# The band gap and surface energy of films that contain lead

This step of the workflow collects the band gap and surface energy of 17 films that contain lead, each calculated with PBE using VASP 6.6.1.

```
crystal           crystal structure    film  band gap (eV)  surface energy (J/m²)
Sn4PbTe4Se(100)                I4mm   9.0 Å          0.558                   0.17
MgBe2Pb2S5(100)                C2/m  12.9 Å          0.884                   0.08
TaPbSe2(11-20)                P-6m2   3.5 Å          0.000                   0.71
BaPbSeS(11-20)                  R3m   9.0 Å          1.956                   0.36
MgPbSeS(11-20)                  R3m   8.1 Å          1.937                   0.30
PbTe(110)                 rock salt  18.6 Å          0.809                   0.26
CsPbBr3(010)                   Pnma   4.7 Å          3.746                   0.09
PbCO3(001)                     Pnma   4.3 Å          3.329                   0.22
Pb6SeS5(010)                   C2/m   6.4 Å          0.000                   0.56
MnCoPb(11-20)              P6_3/mmc   9.0 Å          0.000                   0.41
Pb4TeSeS2(11-20)                R3m   4.4 Å          1.589                   0.16
CaZrGa2Pb2(010)                Amm2   8.7 Å          0.000                   0.63
SnPbSe2(100)                 P4/nmm   8.7 Å          0.836                   0.20
AuRhPb4(100)                   I422  14.2 Å          0.000                   0.36
Si2PbC3(100)                   Imm2   4.9 Å          0.000                   1.77
Pb5TeS4(11-20)                 R-3m   8.6 Å          1.310                   0.22
PbF2(001)                      Pnma  15.7 Å          4.353                   0.16
```

In this table, a larger band gap mostly goes along with a lower surface energy. One exception is BaPbSeS(11-20) compared with Sn4PbTe4Se(100): its band gap is larger, 1.956 eV against 0.558 eV, but its surface energy of 0.36 J/m² is higher than the 0.17 J/m² of Sn4PbTe4Se(100). The two ends of the surface energy column are Si2PbC3(100), whose value of 1.77 J/m² is the highest, and MgBe2Pb2S5(100), whose value of 0.08 J/m² is the lowest.